For each of 19 crystals of two elements, the table shows the mean nearest-neighbour distance and minimum optical phonon frequency. These figures were computed with PET-OMAD-S, using UPET.

| crystal | structure | mean nearest-neighbour distance (Å) | min. optical phonon at Γ (cm⁻¹) |
|---|---|---|---|
| CO2 | R32 | 1.385 | -228.0 |
| Li2O | Pn-3m | 1.793 | -85.2 |
| Sc2O3 | R-3c | 2.056 | 200.3 |
| SiGe11 | P3m1 | 2.438 | 39.5 |
| Pt5Te4 | P2_1/c | 2.578 | 45.0 |
| AlTc2 | I4/mmm | 2.600 | 261.0 |
| AlAg | P2_13 | 2.641 | 61.1 |
| HfSi2 | I4/mmm | 2.662 | 183.6 |
| PtIr3 | P-6m2 | 2.690 | 54.0 |
| Al3Rh | Cu3Au type | 2.720 | 130.1 |
| PdTe | NiAs type | 2.788 | 83.6 |
| TaNb | R-3m | 2.892 | -63.3 |
| BaSi | Cmcm | 2.910 | 62.7 |
| AuBi4 | Ccce | 2.980 | 19.8 |
| InBr | Cmcm | 2.991 | 21.9 |
| CaHg5 | P6/mmm | 3.031 | -32.9 |
| Y5Bi3 | P6_3/mcm | 3.107 | 59.1 |
| LuTl3 | Cu3Au type | 3.295 | 54.7 |
| Ba2Hg | I4/mmm | 3.509 | 62.4 |

Sorted by minimum optical phonon frequency, the crystals show no orderly pattern in their mean nearest-neighbour distances. The minimum optical phonon frequency is highest for AlTc2, at 261.0 cm⁻¹, and lowest for CO2, at -228.0 cm⁻¹. The 3 crystals that contain aluminium have a mean minimum optical phonon frequency of 150.7 cm⁻¹. For the others, the mean is 29.8 cm⁻¹. In the phonon table, imaginary frequencies are given as negative numbers. A structure with such a frequency is not stable in this form.